Calculated values (r2SCAN+SOC, VASP) of the elastic constant C12, lattice parameter a and shear modulus are tabulated for 6 crystals with the rock-salt structure.

```json
[
  {"crystal": "AlN", "C12 (GPa)": 179.6, "a (Å)": 4.035, "shear modulus (GPa)": 243},
  {"crystal": "YSb", "C12 (GPa)": 19.8, "a (Å)": 6.211, "shear modulus (GPa)": 40},
  {"crystal": "InN", "C12 (GPa)": 135.0, "a (Å)": 4.662, "shear modulus (GPa)": 111},
  {"crystal": "ScN", "C12 (GPa)": 110.8, "a (Å)": 4.508, "shear modulus (GPa)": 169},
  {"crystal": "TlCl", "C12 (GPa)": 9.1, "a (Å)": 6.419, "shear modulus (GPa)": 7},
  {"crystal": "YBi", "C12 (GPa)": 19.1, "a (Å)": 6.315, "shear modulus (GPa)": 36}
]
```

Crystals with a higher elastic constant C12 mostly have a higher shear modulus as well. An exception is InN: its elastic constant C12 is higher than that of ScN (135.0 GPa against 110.8 GPa), yet its shear modulus is lower (111 GPa against 169 GPa). Mean elastic constant C12: 141.8 GPa for the 3 crystals that contain nitrogen, 16.0 GPa for all others.